Given below are density, basal-plane Drude plasma energy and maximum zone-centre phonon frequency without LO shift of 16 crystals that contain hafnium, as calculated with r2SCAN using the unnamed code.

```
crystal   structure  density (g/cm³)  basal-plane Drude plasma energy (eV)  max. phonon at Γ, no LO shift (cm⁻¹)
Zr2HfN3      I4/mmm              9.4                                   8.1                                 509.0
LiHf2        I4/mmm              9.6                                   3.7                                 379.3
HfNbC2        P-3m1              9.8                                   4.9                                 647.1
Hf2TiC3      I4/mmm             10.4                                   3.3                                 708.2
ZrHfN2        P-6m2             10.4                                   3.4                                 636.4
Hf2AlCu      P4/mmm             10.6                                   4.6                                 293.5
Hf2TiC2N       P3m1             10.7                                   5.4                                 673.0
Hf2TiC2N      P-3m1             10.7                                   5.7                                 674.3
Hf2PC         P-3m1             10.9                                   3.7                                 532.6
HfNbN        P4/nmm             11.2                                   4.7                                 527.4
HfMoC          P3m1             11.3                                   1.9                                 619.5
HfTaC2       P4/mmm             13.6                                   6.6                                 628.2
Hf2TaC2N      P-3m1             13.6                                   6.2                                 639.5
HfTaC          P3m1             13.8                                   4.5                                 597.2
Hf2WCN2        P3m1             14.1                                   4.5                                 701.4
HfWN           P3m1             15.3                                   4.9                                 564.0
```

In this table, the basal-plane Drude plasma energy does not follow the density in any clear way. Similar density does not imply similar basal-plane Drude plasma energy, as shown by HfNbN (11.2 g/cm³, 4.7 eV) and HfMoC (11.3 g/cm³, 1.9 eV). The basal-plane Drude plasma energy ranges from 1.9 eV for HfMoC to 8.1 eV for Zr2HfN3. Calculations of this kind do not show whether all of these crystals can be made. Some exist only on paper.